# Minimum direct gap and effective electron mass of crystals that contain aluminium

We consider 8 crystals that contain aluminium. Their minimum direct gap and effective electron mass were calculated at the r2SCAN level with VASP 6.6.1 and are listed in the table. The calculations start from structures that had been relaxed with PBE. The mean atomic mass needs no calculation, since it follows from the chemical formula alone.

```
crystal	mean atomic mass (u)	minimum direct gap (eV)	electron mass (mₑ)
Al6Sb2As3P (P3m1)	55.1	0.8	0.2
LuAlO3 (R3c)	50.0	6.0	0.4
Al2AsP (Pm)	40.0	1.7	0.3
Al2InN3 (Immm)	35.1	3.1	0.4
AlGaO3 (R32)	28.9	4.6	0.3
AlAsO4 (P3_121)	27.7	4.4	0.5
Al6PN5 (Cm)	21.9	1.1	0.3
AlNO4 (P6_3mc)	17.5	4.9	0.7
```

Among these crystals, AlNO4 has the largest effective electron mass, 0.7 mₑ, and Al6Sb2As3P the smallest, 0.2 mₑ. A larger effective electron mass is mostly accompanied by a larger minimum direct gap in this set, though not in every case.

An example that departs from the trend is Al2InN3. Its effective electron mass of 0.4 mₑ lies above the 0.3 mₑ of AlGaO3, yet its minimum direct gap is smaller: 3.1 eV against 4.6 eV. The 3 crystals that contain phosphorus have a mean effective electron mass of 0.3 mₑ, the others one of 0.5 mₑ.